Calculated values of change in volume per atom, distance to the site's neighbours and substitution energy are given below for 10 point defects in crystals that contain silicon. All were obtained with MACE-MPA-0 in MACE.

```
crystal	crystal structure	defect	change in volume (%)	mean distance to neighbours (Å)	substitution energy (eV)
ZnSiAsP	Cc	Al-doped, cell of 32 atoms	1.00	2.41	-0.25
Si5Sn	I-4m2	Bi-doped, cell of 30 atoms	0.33	2.68	0.82
Si3Ge11	R3m	Al-doped, cell of 42 atoms	0.61	2.49	0.15
Si4GeSn	P3m1	Ga-doped, cell of 36 atoms	-1.33	2.42	-0.33
WSi2	I4/mmm	Ta-doped, cell of 27 atoms	0.51	2.63	-0.15
PdPtSi	I-4m2	Co-doped, cell of 24 atoms	-1.35	2.39	1.11
Ti3Co3SiGe2	P-6	Al-doped, cell of 27 atoms	0.15	2.56	0.94
TiSi	Cmmm	Ta-doped, cell of 32 atoms	1.04	2.79	0.66
Si3N4	P31c	Ge-doped, cell of 28 atoms	6.77	2.18	7.23
Cr3Si	Pm-3n	Ga-doped, cell of 32 atoms	0.80	2.54	1.15
```

Within this set, the substitution energy cannot be inferred from the change in volume per atom, as no clear relation between them is seen. The change in volume per atom is largest for Ge-doped Si3N4, with 6.77 %, and smallest for Co-doped PdPtSi, with -1.35 %.

All defects are taken as neutral. Their energies refer to exchange of atoms with the pure elements.